The table lists the minimum direct gaps of 20 crystals that contain copper, which we calculate with HSE06 in VASP. The crystal structures stem from an earlier relaxation with PBEsol. Unlike the other columns, the mean atomic mass results from the formula alone.

```
crystal	minimum direct gap (eV)	mean atomic mass (u)
CuBO2 (I-42d)	3.1	26.59
CuBS2 (I-42d)	2.8	34.62
CuSbSe2O8 (Pm)	1.4	39.27
RbTiCuN2 (P-4m2)	2.3	44.98
GaCuCl4 (Cmmm)	1.6	45.84
AlIn3Cu4O8 (C2/m)	2.2	47.10
AlIn3Cu4O8 (P2/m)	2.1	47.10
TiCu4S4 (I-42m)	2.8	47.81
CuCl (wurtzite)	2.5	49.50
Cu2S (Pn-3m)	2.6	53.05
La2YCu3O6 (C2/m)	3.9	54.45
Cu3AgO2 (R-3m)	2.0	55.08
CsCuCl3 (C222_1)	0.8	60.56
Cs2CuBiF6 (Fm-3m)	3.1	65.23
LaCuS2 (P2_1/c)	2.2	66.64
Ba2CuClO2 (R-3m)	3.9	67.61
GaInCu2Se4 (I-4)	1.1	78.44
CuAg2Br3 (P-3m1)	1.9	86.50
In3CuAs2Se2 (P-4m2)	0.5	89.47
Cu2AgI3 (I-4m2)	2.5	102.61
```

We find no clear connection between the mean atomic mass and the minimum direct gap here. LaCuS2 and Ba2CuClO2 have nearly the same mean atomic mass (66.64 u and 67.61 u), but clearly different values of the minimum direct gap (2.2 eV and 3.9 eV). Averaging over the 3 crystals that contain selenium, we obtain a minimum direct gap of 1.0 eV. The remaining crystals average 2.5 eV.